This table holds calculated shear modulus, maximum zone-centre phonon frequency without LO shift, bulk modulus and volume per atom for 9 crystals that contain bismuth, obtained with MACE-MPA-0 in MACE. These calculations did not show whether all of these crystals can be made, and some exist only on paper.

```
crystal      structure  shear modulus (GPa)  max. phonon at Γ, no LO shift (cm⁻¹)  bulk modulus (GPa)  volume per atom (Å³)
KNb2BiO6          Pmm2                   54                                476.98              114.45                  13.9
AuBiP2O7            C2                   20                               1019.30               60.24                  14.8
TaPb2BiO6         Pmna                   41                                689.25              105.59                  15.7
Au10SnBi            C2                   10                                118.35              102.59                  19.5
BiSbS2O2          Cmmm                   30                                493.86               71.40                  19.7
TaBiSe2O2         Cmmm                   19                                547.36               88.47                  20.1
Cu3BiS4          P-43m                   12                                261.28               58.62                  20.5
ZrZn4Bi2As2     P4/mmm                   14                                162.07               49.84                  23.5
GeBiSbTe4         C2/m                   10                                142.52               39.33                  31.3
```

At the top of the range in maximum zone-centre phonon frequency without LO shift stood AuBiP2O7 with 1019.30 cm⁻¹, and at the bottom Au10SnBi with 118.35 cm⁻¹. As a tendency, crystals with a higher shear modulus also showed a higher maximum zone-centre phonon frequency without LO shift.

One exception was KNb2BiO6: its shear modulus was higher than that of AuBiP2O7 (54 GPa against 20 GPa), yet its maximum zone-centre phonon frequency without LO shift was lower (476.98 cm⁻¹ against 1019.30 cm⁻¹). Averaged over the 5 crystals that contain oxygen, the maximum zone-centre phonon frequency without LO shift was 645.35 cm⁻¹, compared with 171.06 cm⁻¹ for the others.